Crystals of three elements: density, maximum atomic spin moment and mean nearest-neighbour distance

For 11 crystals of three elements, the density, maximum atomic spin moment and mean nearest-neighbour distance were calculated with HSE12, using the unnamed code, and the results are collected in the following table. It should be kept in mind that the mean atomic mass is determined by the formula, not by the calculations.

| crystal | structure | density (g/cm³) | max. spin moment of an atom (μB) | mean atomic mass (u) | mean nearest-neighbour distance (Å) |
|---|---|---|---|---|---|
| Fe2PtSn | F-43m | 11.595 | 3.43 | 106.4 | 2.70 |
| GaFe2Pt | F-43m | 11.493 | 3.33 | 94.1 | 2.60 |
| Fe2PtPb | F-43m | 13.217 | 3.41 | 128.5 | 2.76 |
| TiAlAg2 | P4/mmm | 7.160 | 1.19 | 72.6 | 2.80 |
| Al2CoPd6 | Cm | 9.567 | 2.64 | 83.5 | 2.54 |
| Ti3WO8 | Immm | 5.988 | 0.94 | 38.0 | 1.94 |
| CoNiPt2 | P4/mmm | 15.271 | 2.46 | 126.9 | 2.65 |
| Mg2VO3 | C2/m | 4.322 | 2.37 | 24.6 | 2.09 |
| Fe2PtSi | F-43m | 10.815 | 3.40 | 83.7 | 2.56 |
| TiAlCu2 | P4/mmm | 6.069 | 0.88 | 50.5 | 2.60 |
| Ir3WO8 | Immm | 11.439 | 0.37 | 74.0 | 1.93 |

Fe2PtSn stands at the upper end of the range, with a maximum atomic spin moment of 3.43 μB, and Ir3WO8 at the lower end, with 0.37 μB. Crystals with a higher mean atomic mass tend, on the whole, to have a larger maximum atomic spin moment as well. Ir3WO8 departs from this tendency. Its mean atomic mass is higher than that of Mg2VO3 (74.0 u against 24.6 u), yet its maximum atomic spin moment is smaller (0.37 μB against 2.37 μB). The comparison of CoNiPt2 with Fe2PtSi likewise departs from the trend. Here CoNiPt2 exhibits the higher mean atomic mass (126.9 u versus 83.7 u), yet its maximum atomic spin moment of 2.46 μB is smaller than the 3.40 μB found for Fe2PtSi. Of the crystals in the table, 4 contain iron. Their mean maximum atomic spin moment is 3.39 μB, while that of the remaining crystals is 1.55 μB.